# Mean nearest-neighbour distance, Young's modulus and bulk modulus of crystals that contain scandium

The table lists the mean nearest-neighbour distance, Young's modulus and bulk modulus of 9 crystals that contain scandium, calculated with MACE-MPA-0 in MACE.

```
crystal              mean nearest-neighbour distance (Å)  Young's modulus (GPa)  bulk modulus (GPa)
Sc2GeO5 (C2/c)                                    1.8846                 159.81                 137
Sc2AlInN4 (P3m1)                                  2.0332                 143.14                 142
Sc2AlInN4 (P-4m2)                                 2.0492                 125.50                 138
Sc2O3 (R-3c)                                      2.0774                 213.46                 163
Sc2FeBiO6 (R3)                                    2.0835                 153.18                 155
YScO3 (R-3)                                       2.1268                 180.42                 150
Sc6TiAlN8 (Fm-3m)                                 2.2128                 396.04                 226
Sc2Ge2Te5 (Cm)                                    2.8365                  47.22                  30
ScAl2 (cubic Laves)                               2.8413                 168.49                  98
```

- A higher Young's modulus mostly goes with a higher bulk modulus in this table.
- ScAl2 and Sc2AlInN4 (P3m1) are one exception to this tendency: ScAl2 has the higher Young's modulus (168.49 GPa against 143.14 GPa), yet its bulk modulus is lower (98 GPa against 142 GPa).
- Among these crystals, the Young's modulus is highest for Sc6TiAlN8 (396.04 GPa) and lowest for Sc2Ge2Te5 (47.22 GPa).